**Volume per atom and maximum atomic spin moment computed for crystals of four elements**

Calculations with PBE+U in VASP gave the volume per atom and maximum atomic spin moment of the 10 crystals of four elements listed here.

| crystal | structure | volume per atom (Å³) | max. spin moment of an atom (μB) |
|---|---|---|---|
| Li2VTl3F9 | Pmc2_1 | 16.80 | 0.99 |
| Ta2NiPb3O9 | Cm | 13.69 | 1.80 |
| K3NiCu2F9 | P4/mmm | 13.58 | 1.85 |
| LiVTl2F6 | C2/c | 15.48 | 1.90 |
| Ti2CdCoO6 | Pmc2_1 | 10.84 | 2.72 |
| Na4CrCu2O6 | Cm | 14.83 | 2.91 |
| CaCr2SnO6 | C2 | 12.28 | 2.98 |
| Rb2Ta4Fe2O13 | C2/m | 14.91 | 3.74 |
| Cd3FeGe2O8 | Pmc2_1 | 13.74 | 3.76 |
| MnTl2SiO5 | P4/nmm | 14.59 | 4.62 |

The maximum atomic spin moment of a crystal here gave no useful indication of its volume per atom. Li2VTl3F9 showed the largest volume per atom in the table (16.80 Å³), while the smallest volume per atom, 10.84 Å³, was found for Ti2CdCoO6.